This table collects calculated maximum atomic spin moment and outward shift of the neighbours for 9 point defects in crystals that contain magnesium. The method throughout is PBE, and the program is VASP.

```
crystal,crystal structure,defect,max. spin moment of an atom (μB),mean outward shift of neighbours (Å)
Mg2PCl,P3m1,"P vacancy, cell of 35 atoms",0.02,-0.059
MgH2,Pbcn,"H vacancy, cell of 23 atoms",0.04,0.013
MgZn4O5,R-3m,"Zn vacancy (site 1 of 2), cell of 39 atoms",0.18,0.118
MgZn3O4,P-43m,"Mg vacancy, cell of 31 atoms",0.24,0.211
Mg2GeO4,P-3m1,"Mg vacancy (site 2 of 2), cell of 27 atoms",0.27,0.094
MgZnGe2O6,Pmc2_1,"Mg vacancy, cell of 39 atoms",0.28,0.115
Mg4SiSnO8,F-43m,"Mg vacancy, cell of 27 atoms",0.30,0.119
Mg4SiGeO8,P3m1,"Mg vacancy (site 1 of 2), cell of 27 atoms",0.31,0.142
MgV2O6,C2/m,"Mg-on-V antisite, cell of 27 atoms",0.97,0.164
```

Of the crystals listed, the Mg vacancy in MgZn3O4 has the largest outward shift of the neighbours, at 0.211 Å, and the P vacancy in Mg2PCl has the smallest outward shift of the neighbours, at -0.059 Å. As a rule, crystals with a larger outward shift of the neighbours also have a larger maximum atomic spin moment, though the tendency is not strict. One exception is the Mg vacancy in MgZn3O4. Its outward shift of the neighbours is larger than that of the Mg vacancy in Mg4SiSnO8 (0.211 Å against 0.119 Å), yet its maximum atomic spin moment is smaller (0.24 μB against 0.30 μB). The 3 crystals that contain zinc have a mean outward shift of the neighbours of 0.148 Å. For the others the mean is 0.079 Å.